Computed values for crystals that contain zinc: Poisson's ratio and Debye temperature

Below, the Poisson's ratio and Debye temperature of 8 crystals that contain zinc are shown. These values were obtained from SevenNet-0 calculations in SevenNet. It cannot be concluded from calculations of this kind that every crystal listed can be made. Some of them exist only on paper.

```
crystal             Poisson's ratio  elastic Debye temperature (K)
CaMg2ZnCd2O6 (Cm)             0.371                            338
Mg3Zn2CdS6 (Pm)               0.325                            320
ZnCdO2 (R-3m)                 0.397                            320
ZnCd3O4 (P-43m)               0.394                            262
MgZnSe2 (P3m1)                0.335                            243
MnZnNiRh (Pmmm)               0.417                            239
Zr3Hf2NbZn6 (Cmm2)            0.417                            157
LaZnGa (P-6m2)                0.407                            149
```

When the crystals are compared, a higher Debye temperature is usually matched by a lower Poisson's ratio. Against this tendency, the Poisson's ratio of ZnCdO2 (0.397) is higher than that of MgZnSe2 (0.335), although ZnCdO2 has a higher Debye temperature (320 K against 243 K).